The mean nearest-neighbour distance and formation energy given below for 13 crystals that contain nickel come from calculations with PET-OMat-S in UPET.

| crystal | mean nearest-neighbour distance (Å) | formation energy (eV/atom) |
|---|---|---|
| ZrNi (CsCl type) | 2.78 | -0.3607 |
| FeNi7Pt6 (P4/mmm) | 2.56 | -0.0404 |
| Fe4Ni7Pt5 (Cmm2) | 2.56 | -0.1687 |
| CrNiSb (half-Heusler) | 2.54 | -0.0141 |
| CoNi2Ag3 (Cm) | 2.53 | 0.3801 |
| LaMg2Ni9 (R-3m) | 2.51 | -0.2467 |
| Co10NiCu (P3m1) | 2.46 | 0.0193 |
| Al3Ni2Cu3 (C2/m) | 2.42 | -0.2910 |
| Ti4Ni2WMoSi8 (Cm) | 2.39 | -0.4342 |
| NiPdSi (P-62m) | 2.37 | -0.6205 |
| Ni3PdSi2Ge2 (Pm) | 2.35 | -0.3685 |
| CoNiSi2 (P4mm) | 2.35 | -0.4505 |
| LuNi2B2C (I4/mmm) | 1.84 | -0.5402 |

The formation energy and the mean nearest-neighbour distance broadly rise together: a higher formation energy usually comes with a larger mean nearest-neighbour distance. Co10NiCu and ZrNi run against this tendency. Although the formation energy of Co10NiCu is higher, 0.0193 eV/atom as against -0.3607 eV/atom, its mean nearest-neighbour distance (2.46 Å) is smaller than that of ZrNi (2.78 Å). CoNi2Ag3 stands out with the highest formation energy, 0.3801 eV/atom, whereas the lowest value, -0.6205 eV/atom, is found for NiPdSi. Taken as a group, the 4 crystals that contain silicon average -0.4684 eV/atom in formation energy, against -0.1403 eV/atom for all other entries.